The following table gives calculated band gap, ionisation energy and electron affinity for 7 films that contain oxygen. The calculations used LDA and were carried out with CP2K. The crystal structures were relaxed beforehand with PBEsol.

```
crystal	crystal structure	film	band gap (eV)	ionisation energy (eV)	electron affinity (eV)
AlInCu2O4(10-10)	P-3m1	8.0 Å	0.37	5.3	4.9
Si4PN3O2(110)	–	9 Å, P at the surface	1.83	5.9	4.1
GaInO3(0001)	R-3	18.8 Å	1.61	6.7	5.1
TiO2(010)	P2_1/c	4.9 Å	2.78	7.0	4.2
SiGeN2O(100)	P2_1	9.6 Å	2.90	7.2	4.3
Sc2Si2O7(110)	C2/m	15.2 Å	3.98	7.6	3.6
MgSiO3(100)	C2/m	18.5 Å	4.40	8.2	3.8
```

The electron affinity ranges from 3.6 eV for Sc2Si2O7(110) to 5.1 eV for GaInO3(0001). In general, a larger band gap is accompanied by a smaller electron affinity, with some exceptions.

One case that departs from this is SiGeN2O(100), whose band gap of 2.90 eV exceeds the 1.83 eV of Si4PN3O2(110), while its electron affinity of 4.3 eV is larger than the 4.1 eV of Si4PN3O2(110). Averaged over the 4 crystals that contain silicon, the electron affinity is 3.9 eV, while the remaining crystals average 4.7 eV.